# Crystals of space group R-3 that contain platinum and their formation energy, volume per atom and net spin moment per atom

The table holds calculated formation energy, volume per atom and net spin moment per atom. It covers 9 crystals of space group R-3 that contain platinum. The calculations used PBE+U in VASP. The mass column needs no calculation. The formula fixes it.

```json
[
  {"crystal": "CrPtB2O6", "formation energy (eV/atom)": -2.090, "mean atomic mass (u)": 36.47, "volume per atom (Å³)": 9.62, "net moment per atom (μB)": 0.00},
  {"crystal": "Cr7PtO12", "formation energy (eV/atom)": -1.948, "mean atomic mass (u)": 37.55, "volume per atom (Å³)": 10.11, "net moment per atom (μB)": 1.00},
  {"crystal": "CrPtO3", "formation energy (eV/atom)": -1.319, "mean atomic mass (u)": 59.01, "volume per atom (Å³)": 11.32, "net moment per atom (μB)": 0.00},
  {"crystal": "NiPt3O4", "formation energy (eV/atom)": -0.700, "mean atomic mass (u)": 88.49, "volume per atom (Å³)": 11.82, "net moment per atom (μB)": 0.18},
  {"crystal": "MnPtO3", "formation energy (eV/atom)": -1.408, "mean atomic mass (u)": 59.60, "volume per atom (Å³)": 11.86, "net moment per atom (μB)": 0.00},
  {"crystal": "EuPt5Sn", "formation energy (eV/atom)": -0.562, "mean atomic mass (u)": 178.01, "volume per atom (Å³)": 19.13, "net moment per atom (μB)": 0.98},
  {"crystal": "EuPt5Bi", "formation energy (eV/atom)": -0.465, "mean atomic mass (u)": 190.91, "volume per atom (Å³)": 19.76, "net moment per atom (μB)": 0.97},
  {"crystal": "Gd6CoPt7", "formation energy (eV/atom)": -0.974, "mean atomic mass (u)": 169.14, "volume per atom (Å³)": 21.22, "net moment per atom (μB)": 3.00},
  {"crystal": "Gd3Ag3Pt", "formation energy (eV/atom)": -0.509, "mean atomic mass (u)": 141.49, "volume per atom (Å³)": 23.77, "net moment per atom (μB)": 3.16}
]
```

There is a positive tendency. Where the net spin moment per atom is larger, the volume per atom is mostly larger too. Not every pair fits. For Cr7PtO12 the net spin moment per atom is 1.00 μB and the volume per atom is 10.11 Å³. For MnPtO3 they are 0.00 μB and 11.86 Å³. The volume per atom of Cr7PtO12 is smaller, although its net spin moment per atom is larger.